## Point defects in crystals that contain oxygen: distance to the site's neighbours and maximum gap near the Fermi level

We consider 8 point defects in crystals that contain oxygen. Their distance to the site's neighbours and maximum gap near the Fermi level were calculated with Quantum ESPRESSO 7.5 at the LDA level and are listed below.

```
crystal    crystal structure                                                              defect  mean distance to neighbours (Å)  max. gap near the Fermi level (eV)
BaZrO3      cubic perovskite                                                              25% Nb                            2.013                                 2.9
Zr3HfO8                 Pmm2                                           N-doped, cell of 24 atoms                            2.422                                 2.8
ZrO2                  Pca2_1                                                             6.25% N                            2.141                                 2.7
ZrHf2TiO8              P-4m2                                           N-doped, cell of 24 atoms                            2.028                                 1.6
Ca4P2O                  Fmmm  N-doped, +1.5% biaxial strain in the (110) plane, cell of 35 atoms                            2.221                                 1.1
Mg3Zn5O8                  Pm                                                              20% Ga                            1.904                                 0.9
Cu2O                   Pn-3m                                           N-doped, cell of 24 atoms                            1.770                                 0.7
InCuO2              P6_3/mmc                                                             6.25% N                            1.762                                 0.5
```

Of the crystals listed, N-doped Zr3HfO8 has the largest distance to the site's neighbours, 2.422 Å, and InCuO2 with 6.25% N the smallest, 1.762 Å. In general, a larger maximum gap near the Fermi level goes together with a larger distance to the site's neighbours. BaZrO3 with 25% Nb and N-doped Ca4P2O form an exception: with maximum gap near the Fermi level values of 2.9 eV and 1.1 eV, the distance to the site's neighbours of BaZrO3 with 25% Nb (2.013 Å) is smaller than that of N-doped Ca4P2O (2.221 Å). A mean distance to the site's neighbours of 2.151 Å is found for the 4 crystals that contain zirconium, compared with 1.914 Å for the rest.